For 7 crystals of space group Cm, the minimum direct gap, effective electron mass and formation energy were calculated with PBE in GPAW 26.7.0 and are given in the table. The mean atomic mass column is derived from the formula, not from the calculations.

| crystal | minimum direct gap (eV) | electron mass (mₑ) | mean atomic mass (u) | formation energy (eV/atom) |
|---|---|---|---|---|
| Na2P2Te3S3 | 1.2 | 1.086 | 58.7 | -0.35 |
| Li2P2Te3S3 | 1.3 | 0.723 | 55.5 | -0.34 |
| Na3Ag3Au2Se4 | 0.7 | 0.451 | 91.9 | -0.40 |
| ZrHfSi8C10 | 0.8 | 0.361 | 30.7 | -0.12 |
| ZnCd2Te3 | 0.6 | 0.059 | 112.2 | -0.45 |
| Mg2Hg3Te4S | 0.3 | 0.051 | 119.3 | -0.50 |
| Al3Ga2Sb2As3 | 0.4 | 0.046 | 68.9 | -0.29 |

As a tendency, the mean atomic mass and the formation energy move in opposite directions. Al3Ga2Sb2As3 has a higher mean atomic mass than Na2P2Te3S3, 68.9 u against 58.7 u. Its formation energy is nevertheless higher, -0.29 eV/atom against -0.35 eV/atom. Averaged over the 4 crystals that contain tellurium, the formation energy is -0.41 eV/atom. The remaining crystals average -0.27 eV/atom.